The table lists the volumes per atom of 7 crystals that contain copper, calculated with PBEsol in the unnamed code. The mean atomic mass is not a calculated result but follows from the formula.

```
crystal      structure  volume per atom (Å³)  mean atomic mass (u)
CuPN2            I-42d                 9.464                  30.6
AlIn2Cu3O6        C2/m                12.305                  45.3
CuAgGe2P2S2         Pm                19.799                  55.3
YCuSeO          P4/nmm                15.832                  61.9
NiCu4Sn             C2                12.683                  71.9
TaNb5Co4Cu2     I4/mmm                13.919                  84.0
Cu2SnTe3          Imm2                27.962                 104.8
```

- At 27.962 Å³, the volume per atom of Cu2SnTe3 is the largest in the table. At 9.464 Å³, that of CuPN2 is the smallest.
- In most cases, a crystal with a larger volume per atom also has a higher mean atomic mass.
- Not all crystals follow this. CuAgGe2P2S2 has a larger volume per atom than NiCu4Sn (19.799 Å³ against 12.683 Å³) but a lower mean atomic mass (55.3 u against 71.9 u).